## Crystals that contain tungsten and their Debye temperature, density and formation energy

We calculated the Debye temperature, density and formation energy of 17 crystals that contain tungsten with PET-MAD-S 1.6 in UPET. The results are collected in the table below.

| crystal | elastic Debye temperature (K) | density (g/cm³) | formation energy (eV/atom) |
|---|---|---|---|
| Ti2VWSi8 (C222) | 666.63 | 5.78 | -0.4392 |
| Ta3W5 (Im-3m) | 276.38 | 18.26 | -0.0792 |
| WMo3Si8 (Immm) | 685.95 | 7.25 | -0.4267 |
| TiRu2W (P4/mmm) | 370.53 | 12.32 | -0.3328 |
| WMoC (P2_1/c) | 428.70 | 12.98 | -0.1026 |
| TaWMo2As4 (Pmm2) | 422.01 | 10.79 | -0.2414 |
| Al5PtW2 (P4/mmm) | 392.33 | 9.58 | -0.1712 |
| TaW7 (P-4m2) | 332.25 | 18.56 | 0.0688 |
| WSiAs (P4/nmm) | 378.57 | 10.39 | -0.0753 |
| TaWMo2 (P2/m) | 337.53 | 14.20 | -0.0728 |
| WAs2 (Pa-3) | 141.60 | 9.30 | 0.4620 |
| W5Si2Ge (Ima2) | 395.54 | 15.03 | -0.0424 |
| TaWMoC2 (R3m) | 447.27 | 13.40 | -0.2040 |
| ZrWGe4 (P2) | 401.76 | 9.54 | -0.1772 |
| Ta2W2Mo (I4mm) | 283.44 | 16.49 | -0.1006 |
| WSiGe (Cmcm) | 502.98 | 11.09 | -0.0629 |
| WMo2N3 (C2/m) | 597.16 | 11.58 | -0.4469 |

As a rule of thumb for this table, the higher the Debye temperature, the lower the formation energy. Not every pair of crystals follows it. WSiGe and TiRu2W do not follow this tendency. WSiGe has the higher Debye temperature (502.98 K against 370.53 K), but its formation energy is higher (-0.0629 eV/atom against -0.3328 eV/atom). The tendency also fails for W5Si2Ge and Ta2W2Mo. W5Si2Ge has the higher Debye temperature of the two (395.54 K and 283.44 K), yet the formation energy of W5Si2Ge, -0.0424 eV/atom, is higher than the -0.1006 eV/atom of Ta2W2Mo.